### Crystals that contain zinc: calculated volume per atom, formation energy and net spin moment per atom

Listed below are 8 crystals that contain zinc together with their volume per atom, formation energy and net spin moment per atom. These values were obtained from PBE+U calculations in VASP.

```
crystal      structure  volume per atom (Å³)  formation energy (eV/atom)  net moment per atom (μB)
ScV3ZnO8            Cc                 11.46                      -2.685                      0.00
Li2V2ZnO7      P-42_1m                 15.77                      -2.272                      0.00
V2Zn4O9          P-3c1                 10.59                      -1.989                      0.00
Zn3Cr8FeO16       Pmm2                 10.93                      -2.246                      0.14
Zn2CoSb2O8        C2/c                 11.70                      -1.764                      0.23
GdZn12Be         Fm-3c                 15.43                      -0.152                      0.51
Zn2GaFeO5     P6_3/mmc                 11.64                      -1.812                      0.56
VZnFeO4           Cmcm                 12.00                      -1.936                      0.71
```

As a rule, though not without exceptions, the crystals with the larger net spin moment per atom are also those with the higher formation energy. One exception is VZnFeO4, compared with Zn2CoSb2O8. Although the net spin moment per atom of VZnFeO4 is larger (0.71 μB against 0.23 μB), its formation energy (-1.936 eV/atom) is lower than that of Zn2CoSb2O8 (-1.764 eV/atom). Separating the 3 crystals that contain iron from the rest gives mean net spin moments per atom of 0.47 μB and 0.15 μB, respectively.